# Crystals that contain arsenic: formation energy and maximum atomic spin moment

In this example, 14 crystals that contain arsenic are compared. Their formation energy and maximum atomic spin moment were calculated with PBE, using VASP. The column of mean atomic mass was not produced by the calculations. It is simply worked out from the formula.

| crystal | structure | formation energy (eV/atom) | max. spin moment of an atom (μB) | mean atomic mass (u) |
|---|---|---|---|---|
| GaFeSbAsO6 | R3 | -1.32 | 3.9 | 41.82 |
| Fe6As2P | Imm2 | -0.23 | 2.6 | 57.32 |
| Sr2Fe2As3 | C2/m | -0.60 | 2.4 | 73.10 |
| Co2Pd3As | C2/m | -0.08 | 1.6 | 85.34 |
| Hf9Mn4As | P6_3/mmc | -0.23 | 1.2 | 135.79 |
| CsRbFe4As4 | Cmmm | -0.28 | 1.0 | 74.14 |
| CoPd2As | Pnma | -0.13 | 0.8 | 86.67 |
| RbBaFe4As4 | Cmmm | -0.40 | 0.6 | 74.59 |
| TaCoAs | Pnma | -0.41 | 0.0 | 104.94 |
| Ba2Co3As2P2 | Ibam | -0.67 | 0.0 | 73.69 |
| Ca5Ni9As7 | P-6 | -0.65 | 0.0 | 59.67 |
| Ti6Co16SiAs6 | Fm-3m | -0.45 | 0.0 | 58.89 |
| V4PdAs | P4/mcc | -0.06 | 0.0 | 64.19 |
| Ni4SnAs10 | R3m | 0.02 | 0.0 | 73.51 |

For the 5 crystals that contain iron, the maximum atomic spin moment averages 2.1 μB. The remaining crystals average 0.4 μB. The mean atomic mass does not follow the maximum atomic spin moment in any clear way for the crystals listed here.